### Volume per atom and density across a set of crystals of four elements

For 12 crystals of four elements, we calculated the volume per atom and density with r2SCAN+D3(BJ), running VASP. Here is what came out. We did not calculate the mean atomic mass. It is simply worked out from the formula.

```
crystal             mean atomic mass (u)  volume per atom (Å³)  density (g/cm³)
NaNbSe2O7 (Cmcm)                    35.1                  13.6            4.274
AgCNO (Cmcm)                        37.5                  14.5            4.306
Cu2GeSnO6 (Pmm2)                    41.4                  11.9            5.798
K2SeBr3Cl3 (R-3m)                   55.9                  28.7            3.232
NbMoSeS3 (P3m1)                     60.7                  19.2            5.241
NaAgICl (P4/mmm)                    73.3                  25.9            4.706
Sn2TeSe2S (Pm)                      92.5                  27.3            5.633
AgBiPCl (R3m)                       95.8                  23.4            6.814
ScIn2Sb2As (P-6m2)                  98.8                  33.8            4.854
Hf2TeSeS2 (Cm)                     104.6                  25.6            6.773
Tl8TeSe4S3 (P3m1)                  135.9                  30.8            7.326
ZrHfTa2Te8 (P2/m)                  137.7                  28.7            7.960
```

ZrHfTa2Te8 comes out on top for density with 7.960 g/cm³, while K2SeBr3Cl3 sits at the bottom with 3.232 g/cm³. As a rough rule here, the higher the mean atomic mass, the higher the density. The trend does not hold for NaAgICl compared with Cu2GeSnO6. With 73.3 u against 41.4 u, NaAgICl has the higher mean atomic mass, but its density of 4.706 g/cm³ is lower than that of Cu2GeSnO6, which is 5.798 g/cm³. NaAgICl ends up less dense than Cu2GeSnO6 despite its heavier atoms, because its volume per atom is 25.9 Å³ while that of Cu2GeSnO6 is 11.9 Å³. The extra room per atom is enough to account for it. If we take only the 4 crystals that contain tellurium, their mean density is 6.923 g/cm³, while the rest of the table averages 4.903 g/cm³. Whether all of these crystals can be made is not something these calculations tell us, and some are known only on paper.